For 9 crystals of three elements, the density of states near the Fermi level and volume per atom given below were obtained from PBE calculations performed in VASP.

| crystal | structure | DOS within 0.2 eV of the Fermi level (states/eV per atom) | volume per atom (Å³) |
|---|---|---|---|
| Ni2Cu4Pt | R3m | 0.7 | 12.37 |
| Co3Cu2Pd | P3m1 | 0.8 | 12.16 |
| AgAuSn2 | P-6m2 | 0.4 | 23.88 |
| La3GaBr3 | Pm-3m | 0.3 | 33.16 |
| Mg6ZnSn | P4/mmm | 0.4 | 21.58 |
| ZrNbAg2 | Amm2 | 1.0 | 18.86 |
| Ge3Sn5Pb2 | Cm | 0.1 | 33.96 |
| Ba3Cd2Bi3 | P-4m2 | 0.4 | 39.73 |
| CoCuAu | P3m1 | 0.9 | 14.02 |

- The density of states near the Fermi level of ZrNbAg2, 1.0 states/eV per atom, is the highest density of states near the Fermi level in the set. At the other end lies Ge3Sn5Pb2, with 0.1 states/eV per atom.
- For the majority of entries, a higher density of states near the Fermi level is accompanied by a smaller volume per atom.
- Comparing ZrNbAg2 with Ni2Cu4Pt gives a counterexample. The density of states near the Fermi level of ZrNbAg2 (1.0 states/eV per atom) exceeds that of Ni2Cu4Pt (0.7 states/eV per atom), while the volume per atom of ZrNbAg2 (18.86 Å³) is larger than that of Ni2Cu4Pt (12.37 Å³).
- Likewise, Ba3Cd2Bi3 has a higher density of states near the Fermi level than La3GaBr3 (0.4 states/eV per atom and 0.3 states/eV per atom, respectively), while the volume per atom of Ba3Cd2Bi3 (39.73 Å³) is larger than that of La3GaBr3 (33.16 Å³).